### Density of states near the Fermi level and substitution energy across zirconium-doped crystals that contain aluminium

This table brings together 11 zirconium-doped crystals that contain aluminium and reports their density of states near the Fermi level and substitution energy, which we compute with r2SCAN in VASP 6.6.1.

| crystal | crystal structure | defect | DOS within 0.4 eV of the Fermi level (states/eV per atom) | substitution energy (eV) |
|---|---|---|---|---|
| Ti3AlC2 | P6_3/mmc | Zr-doped, cell of 48 atoms | 0.30 | 0.428 |
| ScAl2 | cubic Laves | Zr-doped, cell of 24 atoms | 0.47 | -0.240 |
| Ti4Nb3Al9 | P4/mmm | Zr-doped, cell of 32 atoms | 0.57 | -0.111 |
| Hf3TiAl2C2 | P3m1 | Zr-doped, cell of 32 atoms | 0.31 | -0.075 |
| TiAl6W | C2/m | Zr-doped, cell of 48 atoms | 0.25 | 0.005 |
| Ti3Mn8Al | P3m1 | Zr-doped, cell of 36 atoms | 1.06 | 0.411 |
| TiNbAl5Cu | P4/mmm | Zr-doped, cell of 32 atoms | 0.64 | -0.034 |
| YAl2 | cubic Laves | Zr-doped, cell of 24 atoms | 0.44 | 0.211 |
| Ti3NbAl2C2 | P3m1 | Zr-doped, cell of 32 atoms | 0.37 | 0.157 |
| TaAl3 | I4/mmm | Zr-doped, cell of 36 atoms | 0.19 | -0.427 |
| LaAl6 | P4/nbm | Zr-doped, cell of 28 atoms | 0.29 | 1.088 |

Zr-doped LaAl6 has the highest substitution energy in the table, 1.088 eV, and Zr-doped TaAl3 the lowest, -0.427 eV. Across the table, the substitution energy and the density of states near the Fermi level appear unrelated.

These energies describe neutral defects, for atoms exchanged with the pure elements.